Density and volume per atom of crystals that contain selenium

Using the unnamed code with HSE12s, we obtained the density and volume per atom of 12 crystals that contain selenium, listed below. The mean atomic mass is set by the formula, not by the calculations.

```
crystal           density (g/cm³)  mean atomic mass (u)  volume per atom (Å³)
HgSe (rock salt)             9.88                139.78                23.492
RuSe2 (rutile)               7.27                 86.34                19.725
HfGeSe4 (I4_1/a)             6.98                 94.50                22.475
InSe (rock salt)             6.44                 96.90                24.996
In2SeS (P4/mmm)              5.98                 85.17                23.635
In2SeS (P4/nmm)              5.98                 85.17                23.649
Mg2HfGeSe6 (R3)              5.51                 77.36                23.299
Cu2GeSe3 (Imm2)              5.51                 72.77                21.946
Cu3AsSe3S (R3m)              5.31                 66.82                20.890
Mg2GeSnSe6 (R3)              5.10                 71.38                23.238
Mg2SiGeSe6 (R3)              4.80                 62.32                21.563
Mg2TiGeSe6 (R3)              4.78                 64.29                22.318
```

The density and the mean atomic mass broadly rise together: where the density is higher, the mean atomic mass is mostly higher. RuSe2 and InSe go against this trend: RuSe2 has the higher density of the two (7.27 g/cm³ against 6.44 g/cm³), yet its mean atomic mass is lower (86.34 u against 96.90 u). Comparing InSe and RuSe2, the heavier atoms of InSe are more than offset by the room they occupy: the volume per atom is 24.996 Å³ against 19.725 Å³. This is why InSe is less dense.